Calculated effective electron mass and minimum direct gap for crystals that contain oxygen

The table below lists the effective electron mass and minimum direct gap of 12 crystals that contain oxygen, calculated with optB88-vdW in VASP.

```
crystal                   electron mass (mₑ)  minimum direct gap (eV)
In2CdO4 (spinel)                       0.155                    0.994
Ba3Sn2O7 (I4/mmm)                      0.356                    2.081
AlGaCu2O4 (P-3m1)                      0.533                    2.097
NaLaTi2O6 (P4/mmm)                     0.654                    2.140
K3NaTe2O8 (P-3m1)                      0.555                    2.365
TiO2 (I4_1/amd)                        0.591                    2.390
NaLiNb2O6 (R3)                         1.579                    3.120
YAlO3 (cubic perovskite)               0.472                    3.523
Sc2TaNbO8 (P2)                         1.988                    3.641
NaLaHf2O6 (P4/mmm)                     1.432                    3.692
ZrO2 (P4_2/nmc)                        0.827                    4.124
GeCO4 (I-4)                            0.642                    4.691
```

Minimum direct gap and effective electron mass follow each other loosely: the crystals with a larger minimum direct gap are mostly those with a larger effective electron mass. Exceptions exist, such as YAlO3 compared with NaLaTi2O6. The minimum direct gap of YAlO3 (3.523 eV) is larger than that of NaLaTi2O6 (2.140 eV), but its effective electron mass (0.472 mₑ) is smaller than 0.654 mₑ. The smallest minimum direct gap is obtained for In2CdO4 (0.994 eV) and the largest minimum direct gap for GeCO4 (4.691 eV).